We ran TASK calculations in VASP on 10 crystals that contain germanium and collected their minimum direct gaps in the table below. The atomic positions and cell shapes used here were obtained earlier with r2SCAN. Unlike the other columns, the mean atomic mass is simply worked out from the formula.

| crystal | structure | mean atomic mass (u) | minimum direct gap (eV) |
|---|---|---|---|
| CdGeN2 | R-3m | 53.3 | 0.4 |
| BaSrGe | half-Heusler | 99.2 | 0.8 |
| SiGe5 | I-4m2 | 65.2 | 1.1 |
| ScAuGe | half-Heusler | 104.9 | 1.2 |
| SiGe | wurtzite | 50.4 | 1.2 |
| Ge3Sn3N8 | R-3m | 49.0 | 1.9 |
| ZrTiGe2O8 | Immm | 34.4 | 2.5 |
| ZnGa2GeN4 | I-42m | 41.7 | 2.7 |
| SiGe | zinc blende | 50.4 | 2.8 |
| ZnGeO3 | R-3 | 37.2 | 4.4 |

No crystal in the table has a minimum direct gap above that of ZnGeO3 (4.4 eV) or below that of CdGeN2 (0.4 eV). On the whole, the minimum direct gap goes down as the mean atomic mass goes up. Expect some exceptions. For ScAuGe and CdGeN2 the rule breaks down. The mean atomic mass is 104.9 u for ScAuGe and 53.3 u for CdGeN2, while the minimum direct gap is 1.2 eV for ScAuGe and 0.4 eV for CdGeN2, so the minimum direct gap of ScAuGe is larger.